Calculated band gap and effective electron mass for crystals of space group P-1

The band gap and effective electron mass shown here for 7 crystals of space group P-1 come from LDA calculations run in VASP 6.6.1. The crystal structures had been relaxed with HSE06+D3 before these calculations.

```
crystal,band gap (eV),electron mass (mₑ)
H5C5N3O,2.03,2.233
H11C16N3,1.83,5.719
PH2C8OF3,1.52,3.514
H4C8N,1.49,2.315
PH2SeC8F3,1.45,4.225
TeH5C5N3,1.12,1.394
H15C14SO,0.77,2.380
```

With 2.03 eV, H5C5N3O has the largest band gap listed, while H15C14SO has the smallest at 0.77 eV. No clear relation between band gap and effective electron mass can be seen in this table. A mean band gap of 1.62 eV is found for the 4 crystals that contain nitrogen, against 1.25 eV for the others.